### Computed formation energy, volume per atom and density for crystals of space group I2_12_12_1

We calculated the formation energy, volume per atom and density of 11 crystals of space group I2_12_12_1 with PBEsol as implemented in the unnamed code, and the table that follows reports the values obtained. The mean atomic mass listed for each crystal follows from its formula alone and does not come from the calculations.

| crystal | formation energy (eV/atom) | mean atomic mass (u) | volume per atom (Å³) | density (g/cm³) |
|---|---|---|---|---|
| ZnHg2Te3 | -0.14 | 141.56 | 28.7 | 8.204 |
| MgPbAsP | -0.09 | 84.35 | 27.5 | 5.088 |
| GaAgTeSe | -0.30 | 96.04 | 27.0 | 5.913 |
| GaAuTeSe | -0.22 | 118.32 | 26.8 | 7.333 |
| CdSnAsP | -0.09 | 84.25 | 26.4 | 5.291 |
| Al3AgAsPTe2 | -0.36 | 68.74 | 25.5 | 4.480 |
| GaCuTeSe | -0.32 | 84.96 | 24.1 | 5.864 |
| ZnCd2Se3 | -0.49 | 87.85 | 23.2 | 6.292 |
| ZnSiAsP | -0.24 | 49.84 | 19.9 | 4.149 |
| ZrTaV4 | -0.02 | 79.32 | 15.3 | 8.633 |
| SiGe2SnC4 | 0.34 | 42.51 | 12.4 | 5.710 |

- Of all the crystals listed, ZnHg2Te3 shows the largest volume per atom (28.7 Å³) and SiGe2SnC4 the smallest (12.4 Å³).
- As a rule, though not without exceptions, the crystals with a higher mean atomic mass are also those with a larger volume per atom.
- One pair that departs from this trend is ZnCd2Se3 and CdSnAsP. Although the mean atomic mass of ZnCd2Se3 is higher (87.85 u compared with 84.25 u), its volume per atom of 23.2 Å³ is smaller than the 26.4 Å³ found for CdSnAsP.
- The series GaCuTeSe 24.1 Å³, GaAgTeSe 27.0 Å³, GaAuTeSe 26.8 Å³ differs only in one element, which moves down a group of the periodic table, but the volume per atom follows no steady trend along it.
- If only the 5 crystals that contain tellurium are considered, the average volume per atom is 26.4 Å³, whereas the other crystals give an average of 20.8 Å³.